### Computed band gap and mean nearest-neighbour distance across films that contain mercury

All 17 films that contain mercury in the table were run with LDA in VASP, and the columns give band gap and mean nearest-neighbour distance.

```
crystal	crystal structure	film	band gap (eV)	mean nearest-neighbour distance (Å)
ZnCdHgS3(010)	Imm2	4.0 Å	1.660	2.331
MgHgS2(11-20)	R3m	8.1 Å	1.678	2.404
CdHgTeS(11-20)	P3m1	4.3 Å	1.795	2.502
Ag2HgSiTe4(100)	I-42m	12.4 Å	0.853	2.582
Hg2AsI(11-20)	R3m	4.5 Å	1.955	2.583
Hg2TeSe(11-20)	P3m1	4.4 Å	1.458	2.588
CdHgAsI(11-20)	R3m	8.9 Å	1.139	2.605
HgZnTe2(11-20)	R3m	6.6 Å	1.056	2.618
CdHgTeSe(11-20)	P3m1	8.8 Å	0.973	2.622
Fe2Hg3Pd5(110)	–	11 Å, Fe at the surface	0.000	2.660
Zn2Hg3Pd5(110)	–	11 Å, Zn at the surface	0.000	2.680
ZnCd2Hg3Te6(010)	Cm	13.5 Å	0.833	2.691
HgCdTe2(11-20)	P3m1	9.1 Å	1.148	2.739
HgPd(110)	–	11 Å, Hg at the surface	0.000	2.771
In2Hg3Pd5(110)	–	11 Å, In at the surface	0.000	2.787
LiHg3(0001)	P6_3/mmc	7.1 Å	0.000	3.009
Mg9CdHg2(111)	–	8 Å, Hg at the surface	0.000	3.020
```

Mostly, the crystals with a larger band gap show a smaller mean nearest-neighbour distance. Against the tendency, HgCdTe2(11-20) and Ag2HgSiTe4(100) stand the other way round in mean nearest-neighbour distance: HgCdTe2(11-20) has the larger band gap (1.148 eV vs. 0.853 eV), but a mean nearest-neighbour distance of 2.739 Å, which is larger than 2.582 Å. There is also a mismatch between Hg2AsI(11-20) and ZnCdHgS3(010). With 1.955 eV, Hg2AsI(11-20) has a larger band gap than ZnCdHgS3(010) at 1.660 eV, and still the mean nearest-neighbour distance of Hg2AsI(11-20), 2.583 Å, is larger than the 2.331 Å found for ZnCdHgS3(010). Of all entries, Mg9CdHg2(111) shows the largest mean nearest-neighbour distance, 3.020 Å, and ZnCdHgS3(010) the smallest, 2.331 Å.